For 19 crystals of space group P4/mmm, the mean nearest-neighbour distance, density and formation energy were calculated with PBEsol, using GPAW, and the results are collected in the following table. Of the quantities listed, only the mean atomic mass is independent of the calculations, since it is fixed by the formula.

```
crystal	mean nearest-neighbour distance (Å)	density (g/cm³)	formation energy (eV/atom)	mean atomic mass (u)
MgFeO2	1.987	4.7	-1.609	28.04
SrNiO2	2.069	5.9	-1.814	44.58
Ba2GeSnO6	2.131	7.1	-2.251	56.20
Ba2TaAsO6	2.173	7.4	-2.530	62.65
Ca2NbBiO6	2.194	5.4	-2.163	47.80
HfSnPb2O6	2.205	9.8	-1.986	80.76
LaMgNO	2.331	5.3	-1.774	48.31
GaFe2Co3	2.434	8.8	-0.136	59.70
ZnNiCu2	2.506	9.1	-0.135	62.79
Cu7Ir	2.533	11.2	0.070	79.63
Mn3Zn4W	2.555	9.5	0.230	76.27
Ti2Ta2NbCo5	2.560	10.6	-0.236	84.52
Ba2ZrSnS6	2.694	4.5	-1.439	67.70
Mg4SiGe	2.744	2.6	-0.217	32.99
Li2InAs	2.769	4.9	-0.369	50.91
ZrHfSe4	2.806	7.1	-1.010	97.60
ScNbGa2	2.850	6.8	-0.441	69.33
GeSnSe2	2.882	6.1	-0.307	87.32
LuIn2Pt	2.992	12.3	-0.564	149.92
```

The table shows a broad tendency for the mean atomic mass to follow the density: where the density is higher, the mean atomic mass is usually higher too. ZnNiCu2 departs from this trend. Its density is higher than that of GeSnSe2 (9.1 g/cm³ against 6.1 g/cm³), yet its mean atomic mass is lower (62.79 u against 87.32 u). Although the atoms of GeSnSe2 are heavier, it is the less dense of the two, because they occupy more room: 23.95 Å³ per atom against 11.46 Å³ for ZnNiCu2. Since density is the mean atomic mass divided by the volume per atom, this accounts for the difference entirely. The density ranges from 2.6 g/cm³ for Mg4SiGe to 12.3 g/cm³ for LuIn2Pt. Of the crystals in the table, 3 contain magnesium. Their mean density is 4.2 g/cm³, while that of the remaining crystals is 7.9 g/cm³.